# Crystals of four elements: volume per atom and density of states near the Fermi level

Here are 9 crystals of four elements. For each I give the volume per atom and density of states near the Fermi level as I calculated them at the PBE level with Quantum ESPRESSO 7.5.

| crystal | structure | volume per atom (Å³) | DOS within 0.2 eV of the Fermi level (states/eV per atom) |
|---|---|---|---|
| MnFeNi4Pt2 | C2/m | 12.7 | 0.70 |
| LaZn2SnAs | P4/nmm | 22.7 | 0.35 |
| TiTaNbC3 | I4mm | 10.9 | 0.34 |
| Sc2MnSiN4 | P-6m2 | 11.8 | 0.21 |
| TiAl5CoMo | P4/mmm | 14.7 | 0.73 |
| Zr3Ru2WSi3 | Amm2 | 16.3 | 0.39 |
| In4PClO4 | C2/m | 18.5 | 0.28 |
| FeCo3Ni3Pt | P4mm | 11.7 | 1.01 |
| In2Ag4SnSb | Pmm2 | 22.4 | 0.38 |

I looked for a trend between volume per atom and density of states near the Fermi level, but the values look scattered. Take Sc2MnSiN4 and FeCo3Ni3Pt: the volume per atom hardly differs (11.8 Å³ against 11.7 Å³), while the density of states near the Fermi level goes from 0.21 states/eV per atom to 1.01 states/eV per atom.